A comparison of band gap and formation energy across crystals of space group Ibam

The following table lists 16 crystals of space group Ibam together with their band gap and formation energy, values that were obtained from PBE calculations carried out in VASP. Unlike the other columns, the mean atomic mass is not calculated but simply follows from the formula of each crystal.

| crystal | band gap (eV) | mean atomic mass (u) | formation energy (eV/atom) |
|---|---|---|---|
| MgSiO3 | 4.35 | 20 | -2.803 |
| Sr2I2O | 3.30 | 89 | -2.236 |
| Sr2SCl2 | 3.18 | 56 | -2.229 |
| Sr2SBr2 | 3.06 | 73 | -2.080 |
| Sr2SI2 | 3.14 | 92 | -1.860 |
| Na2ZnS2 | 2.37 | 35 | -0.982 |
| Na2ZnSe2 | 1.80 | 54 | -0.936 |
| K2MnTe2 | 0.85 | 78 | -0.764 |
| K2TiAs2 | 0.34 | 55 | -0.652 |
| Ca2ZnBi2 | 0.00 | 113 | -0.632 |
| Na2CdAu4S4 | 1.49 | 98 | -0.503 |
| Li3FeN2 | 0.00 | 17 | -0.419 |
| K2GeAs2 | 0.84 | 60 | -0.404 |
| KAuS5 | 1.79 | 57 | -0.347 |
| K2PbAs2 | 0.51 | 87 | -0.268 |
| KAuTe5 | 0.45 | 125 | -0.260 |

- Along Sr2SCl2 3.18 eV, Sr2SBr2 3.06 eV, Sr2SI2 3.14 eV, where the changing element moves down its group, the band gap goes up at some steps and down at others.
- In most cases, a crystal whose band gap is larger than that of another has the lower formation energy of the two, though some pairs depart from this pattern.
- The comparison between KAuS5 and K2TiAs2 does not fit this picture. The band gap of KAuS5 is 1.79 eV, larger than the 0.34 eV of K2TiAs2, but the formation energy of KAuS5 is higher, at -0.347 eV/atom compared with -0.652 eV/atom.